The table lists maximum atomic spin moment and density of states near the Fermi level for 7 films that contain manganese. All values were calculated with PBEsol in CP2K 2026.2. The structures used here come from a prior relaxation with PBE.

```
crystal         crystal structure    film  max. spin moment of an atom (μB)  DOS within 0.2 eV of the Fermi level (states/eV per atom)
Mn2WB4(010)                  Immm   7.7 Å                             3.170                                                      0.467
MnFeO2(001)              I4_1/amd   4.5 Å                             4.629                                                      0.493
MnGa(110)                  P4/mmm  13.4 Å                             3.627                                                      0.577
MnCrTe2(11-20)                R3m   4.4 Å                             4.699                                                      0.581
TaMnSi4(100)                 C2/m   7.8 Å                             1.423                                                      0.583
Mn2ZnNi(110)               P4/mmm   4.1 Å                             4.075                                                      0.627
MnPt3(111)             Cu3Au type  11.3 Å                             4.371                                                      0.889
```

The density of states near the Fermi level ranges from 0.467 states/eV per atom for Mn2WB4(010) to 0.889 states/eV per atom for MnPt3(111). Knowing the density of states near the Fermi level of a crystal in this table says little about its maximum atomic spin moment. MnCrTe2(11-20) and TaMnSi4(100) stand close together in density of states near the Fermi level, at 0.581 states/eV per atom and 0.583 states/eV per atom. In maximum atomic spin moment they are clearly apart, at 4.699 μB and 1.423 μB.